## Crystals of space group R3 that contain sulfur compared by band gaps

We calculated the band gaps of 12 crystals of space group R3 that contain sulfur with HSE06@PBE, running the calculations in GPAW. The table gathers the results. Before these calculations, the crystal structures had been relaxed with a different method, PBE. Note the difference in origin: the mean atomic mass follows from the formula, not from the calculations.

| crystal | mean atomic mass (u) | band gap (eV) |
|---|---|---|
| Mg5ZnS6 | 31.61 | 4.1 |
| Al3GaS6 | 34.30 | 2.7 |
| NaLiNbPS6 | 34.62 | 1.5 |
| Ca2NbAlS6 | 39.24 | 2.4 |
| Na2TaNbS6 | 51.22 | 1.9 |
| LuAlGa2S6 | 53.38 | 1.9 |
| K3SI | 55.25 | 2.7 |
| Zn2CdS3 | 56.56 | 2.6 |
| GaIn3S6 | 60.65 | 1.0 |
| ZrAg2WS6 | 68.32 | 1.1 |
| HfAg2WS6 | 77.04 | 1.1 |
| Ag3SI | 96.51 | 1.3 |

Of all the crystals listed, Mg5ZnS6 has the largest band gap and GaIn3S6 the smallest band gap, with 4.1 eV and 1.0 eV. Sort the rows by mean atomic mass and the band gap mostly drops as you go, so a higher mean atomic mass usually means a smaller band gap. The trend breaks for K3SI and NaLiNbPS6: K3SI has a higher mean atomic mass (55.25 u, against 34.62 u for NaLiNbPS6), but the band gap of K3SI is larger, at 2.7 eV against 1.5 eV. Ag3SI and GaIn3S6 break the trend as well: Ag3SI has the higher mean atomic mass (96.51 u against 60.65 u), yet its band gap of 1.3 eV is larger than the 1.0 eV of GaIn3S6. Averaged over the 3 crystals that contain silver, the band gap is 1.2 eV, compared with 2.3 eV for the remaining crystals.